This table gives the distance to the site's neighbours and change in volume per atom of 12 point defects in crystals that contain antimony. The values are results of calculations with rVV10 in the unnamed plane-wave code.

| crystal | crystal structure | defect | mean distance to neighbours (Å) | change in volume (%) |
|---|---|---|---|---|
| AuGe2SbTe5 | P3m1 | Al-doped, cell of 36 atoms | 2.90 | 0.1 |
| NbSbS4 | P-6m2 | 25% Ge | 2.54 | -2.8 |
| GeBiSb3Te7 | P3m1 | Sn-doped, cell of 48 atoms | 3.16 | 0.7 |
| Ge2Sb4Te7Se | Cm | Cd-doped, cell of 28 atoms | 3.08 | -1.0 |
| Sb4Te3Se3 | C2/m | Si-doped, cell of 30 atoms | 2.94 | -1.3 |
| SnSb4Se7 | P-3m1 | P-doped, cell of 48 atoms | 2.91 | -1.1 |
| SnSb4Te7 | P-3m1 | Pb-doped, cell of 36 atoms | 3.26 | 0.2 |
| GeSb2Te2Se2 | R3m | 12.5% As | 2.82 | -0.8 |
| GeBi2Sb2Se7 | P3m1 | Sn-doped, cell of 36 atoms | 2.98 | -0.7 |
| GeBiSb3Se7 | P3m1 | Sn-doped, cell of 48 atoms | 2.97 | -0.3 |
| Bi2Sb2Te3Se3 | R3m | 11.1% I | 3.26 | 1.8 |
| Ge2BiSbTe5 | R3m | Hf-doped, cell of 36 atoms | 2.96 | -0.5 |

At the top of the range lies Bi2Sb2Te3Se3 with 11.1% I, with a change in volume per atom of 1.8 %. At the bottom lies NbSbS4 with 25% Ge, with -2.8 %. On the whole, the change in volume per atom is larger where the distance to the site's neighbours is larger. This is a tendency, not a law. Cd-doped Ge2Sb4Te7Se is an exception. Its distance to the site's neighbours is larger than that of Al-doped AuGe2SbTe5 (3.08 Å against 2.90 Å). Yet its change in volume per atom, -1.0 %, is smaller than that of Al-doped AuGe2SbTe5, 0.1 %. Of the crystals listed, 5 contain bismuth. Their mean change in volume per atom is 0.2 %. The mean for the remainder is -1.0 %.